## Results for films that contain sodium: mean nearest-neighbour distance and surface energy

We calculated the mean nearest-neighbour distance and surface energy of 16 films that contain sodium with PET-OMAD-S, using UPET, and the results are given below.

\begin{tabular}{lrrrr}
\hline
crystal & crystal structure & film & mean nearest-neighbour distance (Å) & surface energy (J/m²) \\
\hline
NaCd(010) & Pmmn & 7.8 Å & 3.042 & 0.31 \\
Na2PtO2(010) & Immm & 7.0 Å & 2.127 & 0.69 \\
Na3PSe4(100) & P-42\_1c & 18.4 Å & 2.491 & 0.27 \\
NaReO4(001) & I4\_1/a & 5.8 Å & 1.852 & 0.18 \\
NaAuPb(110) & Fmmm & 9.8 Å & 2.885 & 0.49 \\
NaAlSi(100) & P4/nmm & 8.2 Å & 2.693 & 0.70 \\
NaCl(001) & rock salt & 11.2 Å & 2.781 & 0.17 \\
NaYZnN2(100) & I4mm & 7.1 Å & 1.981 & 1.07 \\
Na6ZnSn2(010) & C2/m & 8.1 Å & 2.909 & 0.40 \\
KNaGe7(11-20) & P3m1 & 6.3 Å & 2.651 & 0.43 \\
NaCoO2(11-20) & R-3m & 4.4 Å & 1.945 & 1.69 \\
NaS(10-10) & P-62m & 17.6 Å & 2.463 & 0.47 \\
NaAuSe(11-20) & P6\_3/mmc & 4.4 Å & 2.568 & 0.29 \\
RbNaTiF6(110) & F-43m & 6.0 Å & 2.006 & 0.28 \\
Na2LiCo3O6(100) & C2/m & 6.3 Å & 1.950 & 0.86 \\
Na4TlBrCl4(11-20) & R-3m & 6.1 Å & 2.806 & 0.30 \\
\hline
\end{tabular}

No clear relation between mean nearest-neighbour distance and surface energy showed up in this table. The surface energy ranged from 0.17 J/m² for NaCl(001) to 1.69 J/m² for NaCoO2(11-20). With almost equal mean nearest-neighbour distance (1.981 Å for NaYZnN2(100), 2.006 Å for RbNaTiF6(110)), the two differed clearly in surface energy, at 1.07 J/m² and 0.28 J/m².